Calculated density of states near the Fermi level and net spin moment per atom for crystals of four elements

We report the density of states near the Fermi level and net spin moment per atom of 10 crystals of four elements. All values were computed with LDA in Quantum ESPRESSO. We used structures relaxed previously with PBE.

| crystal | structure | DOS within 0.2 eV of the Fermi level (states/eV per atom) | net moment per atom (μB) |
|---|---|---|---|
| Ba2HfVO6 | P4/mmm | 0.3 | 0.08 |
| ZrTiNbO6 | P3m1 | 0.5 | 0.10 |
| SrRu2PbO6 | I-42m | 0.7 | 0.24 |
| Sr2MnPtO6 | P4/mmm | 0.6 | 0.32 |
| FeNiGe2O6 | R-3 | 1.0 | 0.42 |
| Sr2FePtO6 | P4/mmm | 0.5 | 0.42 |
| Sr2FeOsO6 | P4/mmm | 0.5 | 0.48 |
| MnFeNiPt | P4mm | 1.9 | 0.99 |
| MnCoPdPt | P4mm | 1.5 | 1.37 |
| MnFePdPt | P4mm | 1.2 | 1.94 |

A larger net spin moment per atom usually goes with a higher density of states near the Fermi level in this set. Compare Sr2FeOsO6 with SrRu2PbO6. The net spin moment per atom is larger for Sr2FeOsO6 (0.48 μB against 0.24 μB). The density of states near the Fermi level is lower for Sr2FeOsO6 (0.5 states/eV per atom against 0.7 states/eV per atom). The density of states near the Fermi level reaches its maximum of 1.9 states/eV per atom for MnFeNiPt. Its minimum, 0.3 states/eV per atom, belongs to Ba2HfVO6. We separate the 7 crystals that contain oxygen from the rest. Their mean density of states near the Fermi level is 0.6 states/eV per atom, against 1.5 states/eV per atom for the others.